Calculated volume per atom and elastic constant C11 of crystals of space group P4/mmm

Calculations with UPET at the PET-OMAD-S level have now been completed for 11 crystals of space group P4/mmm, and the table gives their volume per atom and elastic constant C11. As for the mean atomic mass, it is given by the formula rather than computed.

```
crystal	mean atomic mass (u)	volume per atom (Å³)	C11 (GPa)
ZrTaC2	74	11.70	459
WMoSi4	65	13.33	382
Sr2ScTaO6	50	13.15	345
TiAgIr2	135	14.59	369
Al7Si	27	15.82	124
ZnRu2Si	74	12.69	329
PtPbTeSe	152	23.88	136
TiNbAl2Ru4	75	13.99	362
Cs2ScCuBr6	85	30.55	58
Ti2AlCu	47	14.70	142
Y6InPbC2	88	22.99	177
```

In general, the elastic constant C11 is lower where the volume per atom is larger, with some exceptions. For TiAgIr2 and ZnRu2Si, things go the other way: TiAgIr2 leads in volume per atom with 14.59 Å³ against 12.69 Å³, but its elastic constant C11 is higher, at 369 GPa compared with 329 GPa.